The defect formation energy and density of states near the Fermi level given here for 9 point defects in crystals that contain fluorine were obtained by calculation, using r2SCAN as implemented in VASP.

```
crystal   crystal structure                                     defect  defect formation energy (eV)  DOS within 0.4 eV of the Fermi level (states/eV per atom)
VTlAgF6               F-43m                V vacancy, cell of 35 atoms                         9.037                                                      0.665
Ba6NO3F2               C2/m  O vacancy (site 1 of 2), cell of 35 atoms                         6.476                                                      0.260
CsAgF3               I4/mcm               Cs vacancy, cell of 29 atoms                         5.503                                                      0.220
TiCoF6                Fm-3m                F vacancy, cell of 31 atoms                         3.727                                                      0.353
RbAgF3     cubic perovskite                F vacancy, cell of 34 atoms                         2.241                                                      0.257
PdF3                   R-3c                F vacancy, cell of 31 atoms                         0.748                                                      0.498
Ag2F              CdI2 type               Ag vacancy, cell of 26 atoms                        -0.587                                                      0.105
Ta2F                   Fmmm           F interstitial, cell of 37 atoms                        -0.926                                                      0.570
ZrNbF6                Fm-3m        Zr-on-Nb antisite, cell of 32 atoms                        -3.077                                                      0.764
```

There is no clear connection between the density of states near the Fermi level and the defect formation energy among these crystals.

Defect energies are given for neutral defects, with atoms exchanged with the pure elements.